For 19 crystals of space group I-4, I calculated the elastic constant C11, transverse speed of sound and Young's modulus with PBEsol as implemented in VASP 6.6.1. The results are collected in the following table. Whether all of these crystals can be prepared is not something these calculations show. Several exist only as hypothetical structures.

```
crystal,C11 (GPa),transverse speed of sound (km/s),Young's modulus (GPa)
ZrHfSiGeO8,429,3.8,264.3
MgAl2GeN4,255,5.1,256.9
ScZn2PN4,229,3.8,186.6
Mg2SiSnN4,227,4.2,196.9
Be2SiSnP4,145,4.2,143.5
CaAl2S4,89,2.8,47.1
LiSiBS4,83,3.3,63.9
MgCdPb2P4,74,2.1,61.3
AlPO4,64,3.1,46.2
ZnAl2Se4,63,2.4,64.1
GaAuSiSe4,58,1.8,50.2
GaAgHg2Te4,58,1.5,42.2
GaPO4,56,2.5,44.0
AlGaCdSe4,55,2.0,51.5
Li2AlGaSe4,55,2.1,44.3
CaIn2Te4,52,1.1,16.8
ZnIn2Se4,49,1.9,48.0
Sc2CdSe4,28,1.4,21.4
GeSnSe4,28,1.4,23.1
```

The elastic constant C11 and the transverse speed of sound mostly rise together in this table: a higher elastic constant C11 usually goes with a higher transverse speed of sound. For GaAuSiSe4 and Li2AlGaSe4, the trend is reversed: GaAuSiSe4 has the higher elastic constant C11 of the two (58 GPa and 55 GPa), but the transverse speed of sound of GaAuSiSe4 (1.8 km/s) is lower than that of Li2AlGaSe4 (2.1 km/s). The 3 crystals that contain germanium have a mean elastic constant C11 of 237 GPa, compared with 87 GPa for the others.